**Films with (110) faces that contain sulfur: calculated band gap and mean nearest-neighbour distance**

For 7 films with (110) faces that contain sulfur, the table lists the band gap and mean nearest-neighbour distance as computed with r2SCAN. I ran all calculations in GPAW.

```
crystal      crystal structure    film  band gap (eV)  mean nearest-neighbour distance (Å)
Ga2SeS(110)             Pmn2_1  10.4 Å            1.8                               2.3371
GaCuS2(110)              I-42d   9.4 Å            1.7                               2.2543
BeS(110)           zinc blende  15.5 Å            3.3                               2.0823
ZnS(110)           zinc blende   7.6 Å            3.0                               2.2686
Li2S(110)         antifluorite  10.1 Å            3.9                               2.4247
SrS(110)             rock salt  16.9 Å            2.5                               2.9574
Ga2GeS(110)              I-42d   4.0 Å            1.7                               2.3669
```

Among the crystals, 3 contain gallium. Their mean band gap is 1.7 eV, compared with 3.2 eV for the others. Within this table, the band gap and the mean nearest-neighbour distance appear to be unrelated.